Mean nearest-neighbour distance, density and formation energy for crystals that contain molybdenum

Calculations with LAK in VASP 6.6.1 supplied the mean nearest-neighbour distance, density and formation energy shown here for 16 crystals that contain molybdenum.

```
crystal      structure  mean nearest-neighbour distance (Å)  density (g/cm³)  formation energy (eV/atom)
WMoSi4              P2                                 2.56            8.069                      -0.253
TaMo3N4          P-3m1                                 2.19           10.377                      -0.541
W3Mo             Fm-3m                                 2.76           16.593                      -0.006
Nb2Mo2Si7Ge       P4mm                                 2.64            6.193                      -0.307
NbMo3             Immm                                 2.78            9.356                      -0.088
TaW6Mo            R-3m                                 2.75           17.412                      -0.048
Na4WMoO8         F-43m                                 1.95            4.479                      -2.409
HfCdMoO6          P312                                 2.00            6.816                      -2.575
TiAlMo2C2     P6_3/mmc                                 2.25            6.497                      -0.495
V4WMoO16            C2                                 1.74            4.225                      -2.407
Ta2WMo3         P4/mmm                                 2.79           13.571                      -0.158
Li5MoAs2N       P4/mmm                                 2.24            3.925                      -0.486
TaCo2Mo           Cmmm                                 2.68           11.812                       0.263
MoB2          I4_1/amd                                 1.99            7.356                      -0.257
MoN            WC type                                 2.20            8.785                      -0.331
CdMoSiO6          P312                                 1.87            5.326                      -2.218
```

TaW6Mo has the highest density in the table, at 17.412 g/cm³, and Li5MoAs2N the lowest, at 3.925 g/cm³. Formation energy and density tend to rise together here: where the formation energy is higher, the density is usually higher too. Li5MoAs2N and HfCdMoO6 run against this tendency: Li5MoAs2N has the higher formation energy of the two (-0.486 eV/atom against -2.575 eV/atom), yet its density is lower (3.925 g/cm³ against 6.816 g/cm³). Crystals that contain tantalum, 4 in all, reach a mean density of 13.293 g/cm³. The remaining ones come to 7.302 g/cm³.